The table lists effective electron mass and mean nearest-neighbour distance for 9 crystals of space group R3, calculated with PBEsol in the unnamed plane-wave code. The mean atomic mass follows directly from the composition and was not calculated.

```
crystal       electron mass (mₑ)  mean atomic mass (u)  mean nearest-neighbour distance (Å)
Ni3SO6                      3.49                  30.4                               1.7867
YAlGaInO6                   0.32                  39.6                               1.9669
ScGa2InO6                   0.30                  39.5                               1.9761
LiTa2AgO6                   0.93                  57.3                               1.9924
GaInO3                      0.19                  46.5                               2.0024
LuGa4In3O12                 0.23                  49.5                               2.0055
La2MnCdO6                   2.88                  54.1                               2.0300
Cu6Hg3As4S12                0.09                  66.7                               2.2990
AlGa5As6                    0.05                  68.8                               2.4479
```

The effective electron mass and the mean nearest-neighbour distance tend to move in opposite directions: a larger effective electron mass mostly comes with a smaller mean nearest-neighbour distance. Compare La2MnCdO6 and ScGa2InO6: the effective electron mass is larger for La2MnCdO6 (2.88 mₑ, against 0.30 mₑ), but the mean nearest-neighbour distance is larger (2.0300 Å, against 1.9761 Å). Averaged over the 5 crystals that contain gallium, the effective electron mass is 0.22 mₑ. The remaining crystals average 1.85 mₑ.